The following table gives the change in volume per atom, maximum gap near the Fermi level and distance to the site's neighbours of 9 point defects in crystals that contain germanium, as calculated with LDA in GPAW 26.7.0.

```
crystal   crystal structure                      defect  change in volume (%)  max. gap near the Fermi level (eV)  mean distance to neighbours (Å)
NaGe3P3              Pmc2_1  Ca-doped, cell of 28 atoms                 -0.38                                0.72                            2.930
SiGe               wurtzite  Sb-doped, cell of 36 atoms                  1.60                                0.24                            2.605
MgGeP2                I-42d                      25% Ag                 -1.52                                0.91                            2.433
Si7Ge                  Pmm2  As-doped, cell of 32 atoms                 -0.36                                0.26                            2.409
Si2Ge                  P3m1   P-doped, cell of 36 atoms                 -0.89                                0.36                            2.319
Ge3N4                 I-43d                    8.33% In                  3.06                                1.73                            2.057
Si3Ge3N8                 R3  Sb-doped, cell of 28 atoms                  3.00                                1.67                            2.030
MgGeN2               Pna2_1   C-doped, cell of 32 atoms                  1.04                                2.17                            2.024
GeC7                  P-43m  Si-doped, cell of 64 atoms                 -0.53                                2.36                            1.751
```

The maximum gap near the Fermi level and the distance to the site's neighbours tended to move in opposite directions: where the maximum gap near the Fermi level was larger, the distance to the site's neighbours was usually smaller. A comparison of Ca-doped NaGe3P3 and As-doped Si7Ge gave a contrary result: Ca-doped NaGe3P3 had a larger maximum gap near the Fermi level (0.72 eV, against 0.26 eV for As-doped Si7Ge), but its distance to the site's neighbours was larger (2.930 Å, against 2.409 Å). A mean distance to the site's neighbours of 2.037 Å was found for the 3 crystals that contain nitrogen, and one of 2.408 Å for the rest.